### Calculated formation energy and lattice parameter a of crystals of space group Aem2 that contain tellurium

Using VASP at the PBEsol level, we obtained the formation energy and lattice parameter a of 9 crystals of space group Aem2 that contain tellurium, as listed below.

```
crystal        formation energy (eV/atom)   a (Å)
GaAgTeS                            -0.306  8.3956
CaCu2GeTe4                         -0.336  8.2127
ZrCdCu2Te4                         -0.223  8.7215
CdCu2SiTe4                         -0.113  8.5604
Ag2HgGeTe3Se                       -0.081  8.7723
ZnAg2SnTe4                         -0.117  8.9310
GaCuTeS                            -0.336  7.9738
CdAg2SnTe2Se2                      -0.162  8.8024
Cu2HgSnTe4                         -0.107  8.7581
```

Among the crystals listed, the largest lattice parameter a is found for ZnAg2SnTe4, at 8.9310 Å, while GaCuTeS has the smallest, at 7.9738 Å. Crystals with a larger lattice parameter a tend to have a higher formation energy as well. One departure from this trend involves ZnAg2SnTe4 and Ag2HgGeTe3Se: although the lattice parameter a of ZnAg2SnTe4 is larger (8.9310 Å versus 8.7723 Å), its formation energy, -0.117 eV/atom, is lower than that of Ag2HgGeTe3Se, -0.081 eV/atom. In CdAg2SnTe2Se2 and CdCu2SiTe4 we find one more exception: CdAg2SnTe2Se2 has the larger lattice parameter a (8.8024 Å vs. 8.5604 Å), while its formation energy is lower (-0.162 eV/atom vs. -0.113 eV/atom).